The table below lists the density of states near the Fermi level, surface energy and work function of 9 films that contain silicon. All values were calculated with PBEsol in Quantum ESPRESSO.

```
crystal          crystal structure    film  DOS within 0.2 eV of the Fermi level (states/eV per atom)  surface energy (J/m²)  work function (eV)
WMoSi4(010)                   Cmmm  15.6 Å                                                      0.315                  2.730               4.490
Ta3Si4Ge2(001)                C222  19.9 Å                                                      0.531                  2.632               4.286
TaNbW2Si8(010)                Cmm2   4.0 Å                                                      0.910                  2.441               4.454
TiWSi2Ge2(110)                F222   8.2 Å                                                      0.583                  2.125               4.297
ZrSi2(110)                    Cmcm  14.3 Å                                                      0.343                  2.038               3.159
TiWSi4(010)                   Amm2   8.4 Å                                                      0.606                  2.026               4.669
TiSiGe(001)                   P2/c   6.5 Å                                                      0.772                  1.935               4.088
MgScPtSi(10-10)             P6_3mc   7.5 Å                                                      0.447                  1.634               3.339
Si9C(100)                     Imm2   5.5 Å                                                      0.237                  1.285               4.383
```

TaNbW2Si8(010) had the highest density of states near the Fermi level of all the crystals, 0.910 states/eV per atom, whereas the density of states near the Fermi level of Si9C(100) was the lowest, 0.237 states/eV per atom. No clear relation between density of states near the Fermi level and work function could be seen in this table. Averaged over the 3 crystals that contain titanium, the density of states near the Fermi level was 0.654 states/eV per atom. For the other crystals it was 0.464 states/eV per atom.